Crystals of three elements: calculated Debye temperature and band gap

Listed below are 7 crystals of three elements together with their Debye temperature and band gap, as calculated with r2SCAN in VASP.

| crystal | elastic Debye temperature (K) | band gap (eV) |
|---|---|---|
| ZrMoSi (Pnma) | 502.91 | 0.0 |
| ScMnS2 (P4/mmm) | 451.28 | 0.0 |
| KCdBi (P4/nmm) | 142.44 | 0.0 |
| MgHg3Te4 (P-43m) | 146.02 | 0.3 |
| Cd2TeS (R3m) | 182.45 | 0.5 |
| GaAgTe2 (I-42d) | 190.61 | 0.7 |
| K5Ca2P3 (I4/mmm) | 300.49 | 0.9 |

The band gap does not follow the Debye temperature in any recognisable way across this set.